We report the outward shift of the neighbours and maximum shift of a host atom of 14 point defects in crystals that contain palladium. All values were computed with MACE-MPA-0 in MACE.

```json
[
  {"crystal": "PdSeO3", "crystal structure": "–", "defect": "O vacancy (3-fold site), sheet, cell of 19 atoms", "mean outward shift of neighbours (Å)": -0.3, "max. shift of a host atom (Å)": 0.47},
  {"crystal": "TiPdSi2", "crystal structure": "Pmc2_1", "defect": "Si vacancy (next to 3 Pd, 2 Si and 4 Ti), cell of 31 atoms", "mean outward shift of neighbours (Å)": -0.1, "max. shift of a host atom (Å)": 0.38},
  {"crystal": "Ga5Pd", "crystal structure": "I4/mcm", "defect": "Pd-on-Ga antisite (9-fold site), cell of 48 atoms", "mean outward shift of neighbours (Å)": -0.1, "max. shift of a host atom (Å)": 0.19},
  {"crystal": "BaPd2", "crystal structure": "cubic Laves", "defect": "Ba vacancy, cell of 23 atoms", "mean outward shift of neighbours (Å)": -0.1, "max. shift of a host atom (Å)": 0.45},
  {"crystal": "PdIrGe", "crystal structure": "P4/nmm", "defect": "Pd-on-Ir antisite, cell of 24 atoms", "mean outward shift of neighbours (Å)": -0.1, "max. shift of a host atom (Å)": 0.36},
  {"crystal": "Ca2Pd3Ge", "crystal structure": "R-3m", "defect": "Ca vacancy, cell of 23 atoms", "mean outward shift of neighbours (Å)": -0.1, "max. shift of a host atom (Å)": 0.67},
  {"crystal": "CuPd2Sn", "crystal structure": "P4/mmm", "defect": "Cu-on-Sn antisite, cell of 32 atoms", "mean outward shift of neighbours (Å)": -0.1, "max. shift of a host atom (Å)": 0.09},
  {"crystal": "ZnAl6Pd", "crystal structure": "Pmmm", "defect": "Pd-on-Al antisite (site 3 of 3), cell of 32 atoms", "mean outward shift of neighbours (Å)": 0.0, "max. shift of a host atom (Å)": 0.05},
  {"crystal": "MnZnPd4", "crystal structure": "P2_1/m", "defect": "Zn-on-Pd antisite (next to 1 Mn, 8 Pd and 4 Zn), cell of 24 atoms", "mean outward shift of neighbours (Å)": 0.0, "max. shift of a host atom (Å)": 0.16},
  {"crystal": "HfPd3", "crystal structure": "P6_3/mmc", "defect": "Pd-on-Hf antisite (site 2 of 2), cell of 32 atoms", "mean outward shift of neighbours (Å)": 0.0, "max. shift of a host atom (Å)": 0.04},
  {"crystal": "PdPt", "crystal structure": "P4/mmm", "defect": "Pt-on-Pd antisite, cell of 32 atoms", "mean outward shift of neighbours (Å)": 0.0, "max. shift of a host atom (Å)": 0.01},
  {"crystal": "MgPd3", "crystal structure": "I4/mmm", "defect": "Pd-on-Mg antisite, cell of 32 atoms", "mean outward shift of neighbours (Å)": 0.0, "max. shift of a host atom (Å)": 0.02},
  {"crystal": "Ni2Pd", "crystal structure": "CdI2 type", "defect": "Pd-on-Ni antisite, cell of 27 atoms", "mean outward shift of neighbours (Å)": 0.0, "max. shift of a host atom (Å)": 0.08},
  {"crystal": "CoPd", "crystal structure": "R-3m", "defect": "Pd-on-Co antisite, cell of 32 atoms", "mean outward shift of neighbours (Å)": 0.1, "max. shift of a host atom (Å)": 0.07}
]
```

The maximum shift of a host atom spans from 0.01 Å for the Pt-on-Pd antisite in PdPt to 0.67 Å for the Ca vacancy in Ca2Pd3Ge. In most cases, the crystals with a larger outward shift of the neighbours have a smaller maximum shift of a host atom. Compare the Pd-on-Co antisite in CoPd with the Pt-on-Pd antisite in PdPt. The outward shift of the neighbours is larger for the Pd-on-Co antisite in CoPd (0.1 Å against 0.0 Å). The maximum shift of a host atom is larger for the Pd-on-Co antisite in CoPd (0.07 Å against 0.01 Å).